## Calculated band gap and lattice parameter a of crystals of space group Fm-3m

We consider here 9 crystals of space group Fm-3m, whose band gap and lattice parameter a were computed with PW91 in SIESTA and are listed in the table that follows. The column giving the mean atomic mass is derived from the formula, not from the calculations.

| crystal | mean atomic mass (u) | band gap (eV) | a (Å) |
|---|---|---|---|
| TaAu3 | 193 | 0.0 | 6.552 |
| RbW3 | 159 | 0.0 | 6.685 |
| BaSrHf2O6 | 68 | 3.6 | 8.343 |
| Cs2NaInF6 | 52 | 5.2 | 9.033 |
| BaSrZr2O6 | 50 | 3.1 | 8.397 |
| Ba2TiSiO6 | 45 | 2.2 | 7.848 |
| BaSrTi2O6 | 42 | 1.8 | 7.966 |
| TiCd2SiO6 | 40 | 0.4 | 7.491 |
| Na6BrClO2 | 29 | 2.0 | 9.173 |

A steady rise in band gap is seen in the series BaSrTi2O6 1.8 eV, BaSrZr2O6 3.1 eV, BaSrHf2O6 3.6 eV, where only one element changes, moving down its group. On the whole, crystals with a larger lattice parameter a also have a larger band gap, though the tendency is not without exceptions. Compare Na6BrClO2 with BaSrHf2O6: the lattice parameter a is larger for Na6BrClO2 (9.173 Å, against 8.343 Å), whereas the band gap is smaller (2.0 eV, against 3.6 eV).